Band gaps of crystals that contain aluminium from calculation

The following table gives the band gaps for 12 crystals that contain aluminium. These values come from BLYP+D3 calculations carried out in SIESTA 5.4.2. Prior to these calculations, the structures were relaxed with PBEsol. The column of mean atomic mass is determined by the formula, not by the calculations.

```
crystal     structure  band gap (eV)  mean atomic mass (u)
AlInO3            R3c           2.57                    38
Ga3AlN4          P3m1           2.52                    37
Al5In3N8           Cm           1.76                    37
Al5In3P8           Cm           1.68                    45
AlGaInP3         Imm2           1.63                    51
Al5In3As8          Cm           1.07                    67
Al5In3Sb8          Cm           0.81                    91
Ga3AlAs4           Pm           0.65                    67
Al3InAs3N          Cm           0.63                    54
Al3GaSb4          R3m           0.62                    80
InAlN2           P3m1           0.54                    42
AlGa3Sb3As        R3m           0.20                    85
```

Of the crystals in the table, AlInO3 has the largest band gap (2.57 eV) and AlGa3Sb3As the smallest band gap (0.20 eV). The mean atomic mass mostly decreases as the band gap increases. Compared with InAlN2, Al5In3As8 has a larger band gap (1.07 eV against 0.54 eV) but a higher mean atomic mass (67 u against 42 u), contrary to the trend. Al3InAs3N and Al3GaSb4 are close in band gap (0.63 eV versus 0.62 eV) but differ clearly in mean atomic mass (54 u versus 80 u).